Values of density of states near the Fermi level and outward shift of the neighbours in a set of point defects in crystals that contain tungsten

All entries in the table come from PBE calculations in VASP and give the density of states near the Fermi level and outward shift of the neighbours of 18 point defects in crystals that contain tungsten.

| crystal | crystal structure | defect | DOS within 0.4 eV of the Fermi level (states/eV per atom) | mean outward shift of neighbours (Å) |
|---|---|---|---|---|
| TaW | CsCl type | Ta vacancy, cell of 31 atoms | 0.77 | -0.07 |
| AlRuW | P3m1 | W-on-Ru antisite, cell of 27 atoms | 0.64 | 0.02 |
| TaWMoP3 | P3m1 | P vacancy (next to 3 Mo and 3 Ta), cell of 23 atoms | 0.52 | 0.01 |
| W2C | P-31m | W vacancy, cell of 26 atoms | 0.49 | -0.06 |
| NbAlWC | P-6m2 | Nb-on-W antisite, cell of 32 atoms | 0.43 | 0.02 |
| WMoN2 | P3m1 | N vacancy (site 2 of 4), cell of 31 atoms | 0.41 | -0.01 |
| VWN2 | P6_3/mmc | N vacancy, cell of 31 atoms | 0.37 | 0.03 |
| W3Si5Ge | Fmm2 | Si vacancy (next to 3 Ge, 2 Si and 5 W), cell of 26 atoms | 0.35 | -0.02 |
| W2MoSi6 | C2/m | Si vacancy (next to 3 Mo, 5 Si and 2 W), cell of 26 atoms | 0.34 | -0.02 |
| TaWSi2C4 | P3m1 | C vacancy (next to 3 Ta and 1 W), cell of 31 atoms | 0.32 | -0.26 |
| TiAl6W | P4/mmm | W vacancy, cell of 31 atoms | 0.29 | -0.01 |
| W4Si7Ge | Amm2 | Ge-on-W antisite (next to 10 Si), cell of 24 atoms | 0.29 | 0.05 |
| Al10WMo | P312 | W-on-Al antisite (site 4 of 5), cell of 36 atoms | 0.29 | 0.00 |
| Al5CuWMo | P4/mmm | Cu-on-Mo antisite, cell of 32 atoms | 0.27 | -0.02 |
| NbWB4 | P-6m2 | B vacancy (site 2 of 6), cell of 47 atoms | 0.27 | 0.11 |
| Al5W | P6_322 | Al vacancy (site 2 of 3), cell of 35 atoms | 0.27 | -0.03 |
| HfWN2 | P-6 | Hf vacancy (6-fold site), cell of 35 atoms | 0.23 | 0.06 |
| W3MoSi8 | P2/m | W vacancy (site 2 of 2), cell of 23 atoms | 0.12 | -0.06 |

Knowing the outward shift of the neighbours of a crystal here says little about its density of states near the Fermi level. The largest outward shift of the neighbours in the table belongs to the B vacancy in NbWB4 (0.11 Å), the smallest outward shift of the neighbours to the C vacancy in TaWSi2C4 (-0.26 Å).